For 15 point defects in crystals that contain gallium, the following table gives the change in volume per atom and distance to the site's neighbours as calculated with CHGNet 0.3.0 in the chgnet package.

```json
[
  {"crystal": "Li3Al2GaO6", "crystal structure": "C2/m", "defect": "Cd-doped, cell of 36 atoms", "change in volume (%)": 4.84, "mean distance to neighbours (Å)": 2.209},
  {"crystal": "GaAlN2", "crystal structure": "P3m1", "defect": "25% O, +0.5% biaxial strain in the (0001) plane", "change in volume (%)": 4.62, "mean distance to neighbours (Å)": 2.080},
  {"crystal": "GaAl3N4", "crystal structure": "P-43m", "defect": "12.5% C", "change in volume (%)": 2.77, "mean distance to neighbours (Å)": 1.944},
  {"crystal": "Ga2AsN", "crystal structure": "R3m", "defect": "14.3% Te", "change in volume (%)": 1.76, "mean distance to neighbours (Å)": 2.733},
  {"crystal": "GaRu", "crystal structure": "P4/mmm", "defect": "6.25% In, −1.5% biaxial strain in the (001) plane", "change in volume (%)": 1.51, "mean distance to neighbours (Å)": 2.709},
  {"crystal": "SrGaCu2", "crystal structure": "R-3m", "defect": "12.5% Cd", "change in volume (%)": 1.45, "mean distance to neighbours (Å)": 2.619},
  {"crystal": "SrGaSnH", "crystal structure": "P3m1", "defect": "Bi-doped, cell of 36 atoms", "change in volume (%)": 1.07, "mean distance to neighbours (Å)": 2.965},
  {"crystal": "Al3Ga3As5P", "crystal structure": "P3m1", "defect": "6.67% Sn", "change in volume (%)": 0.97, "mean distance to neighbours (Å)": 2.651},
  {"crystal": "Ga5InN6", "crystal structure": "P3m1", "defect": "5.56% C", "change in volume (%)": 0.93, "mean distance to neighbours (Å)": 1.965},
  {"crystal": "AlGa2PN2", "crystal structure": "P3m1", "defect": "6.25% Ge", "change in volume (%)": 0.38, "mean distance to neighbours (Å)": 1.941},
  {"crystal": "Ga2AsP", "crystal structure": "Cm", "defect": "12.5% S", "change in volume (%)": 0.37, "mean distance to neighbours (Å)": 2.467},
  {"crystal": "Al2Ga2InAs5", "crystal structure": "R3m", "defect": "Ge-doped, cell of 40 atoms", "change in volume (%)": 0.06, "mean distance to neighbours (Å)": 2.493},
  {"crystal": "GaIn3As4", "crystal structure": "R3m", "defect": "Cd-doped, cell of 32 atoms", "change in volume (%)": -0.08, "mean distance to neighbours (Å)": 2.671},
  {"crystal": "GaP", "crystal structure": "zinc blende", "defect": "Pt-doped, cell of 54 atoms", "change in volume (%)": -0.21, "mean distance to neighbours (Å)": 2.334},
  {"crystal": "CaGaN", "crystal structure": "P4/nmm", "defect": "12.5% Zn", "change in volume (%)": -1.46, "mean distance to neighbours (Å)": 1.969}
]
```

- Across the table, the change in volume per atom gives no clear indication of the distance to the site's neighbours.
- Of the crystals in the table, 6 contain nitrogen. Their mean distance to the site's neighbours is 2.105 Å, that of the others 2.569 Å.
- The distance to the site's neighbours is largest for Bi-doped SrGaSnH, at 2.965 Å, and smallest for AlGa2PN2 with 6.25% Ge, at 1.941 Å.